Table of effective electron mass and volume per atom for crystals that contain tin

This table gives the effective electron mass and volume per atom of 15 crystals that contain tin. The values are results of calculations with SCAN in VASP 6.6.1.

```
crystal            electron mass (mₑ)  volume per atom (Å³)
SnSiO4 (Pmn2_1)                 0.321                  9.84
SrAl2SnO6 (I-42m)               0.367                 10.26
ZnCdSn2O6 (Cm)                  0.214                 12.97
SnC (zinc blende)               0.073                 16.14
Sn3N4 (P6_3/m)                  0.098                 16.64
SiGeSn2Se4S4 (C2)               0.354                 27.69
Mg4SiSnO8 (F-43m)               0.361                 10.30
Si5Sn (I-4m2)                   0.291                 22.16
ZrTiSn2O6 (P4mm)                1.036                 13.54
K2SnCl6 (P2_1/c)                0.782                 27.96
LaTaSn2O6 (Fm-3m)               0.281                 15.78
BaSrZrSnO6 (I-4)                0.507                 14.03
Ba3SnO4 (Amm2)                  1.242                 20.11
HfSn3O8 (P-42m)                 0.255                 11.16
SnSiO4 (I4_1md)                 0.298                  9.94
```

Knowing the volume per atom of a crystal in this table does not tell us much about its effective electron mass. The volume per atom reaches its maximum for K2SnCl6 and its minimum for SnSiO4 (Pmn2_1). The two values are 27.96 Å³ and 9.84 Å³.